The table lists the formation energy and net spin moment per atom of 15 crystals of four elements, calculated with PBEsol in VASP. Unlike the other columns, the mean atomic mass is fixed by the formula.

```
crystal,structure,formation energy (eV/atom),net moment per atom (μB),mean atomic mass (u)
NaTiV2O6,Cm,-2.53,0.300,27
SrMnSO6,P312,-1.88,0.333,30
Zr2Ti2VN5,Imm2,-1.73,0.041,40
Ca2MnFeSi2,P-4m2,-0.42,0.512,41
MnFeCo6Si8,R3,-0.68,0.119,43
SrEu2P2O8,R-3m,-2.96,1.077,45
BaFe2SnO6,R3,-1.73,0.000,46
CaMn2AsP,I4mm,-0.70,0.613,51
MnNiSeS,Pmc2_1,-0.35,0.754,56
Hf2TiWO8,Cmm2,-3.02,0.166,60
Al4CoNiIr2,P4/mmm,-0.77,0.042,76
MnCuTeSe,R3m,-0.11,1.007,81
MnInCdCu,P4mm,0.17,0.816,86
In3Co3Ni2Pd4,P3m1,-0.06,0.412,89
Fe2Pt2SnSb,R3m,-0.09,1.123,124
```

Broadly, mean atomic mass and formation energy rise together, so a higher mean atomic mass usually means a higher formation energy. The trend fails for Hf2TiWO8 against Ca2MnFeSi2. With the higher mean atomic mass (60 u against 41 u), Hf2TiWO8 has the lower formation energy (-3.02 eV/atom against -0.42 eV/atom). The 5 crystals that contain oxygen average -2.42 eV/atom in formation energy, the others -0.47 eV/atom. The highest formation energy belongs to MnInCdCu (0.17 eV/atom), the lowest to Hf2TiWO8 (-3.02 eV/atom).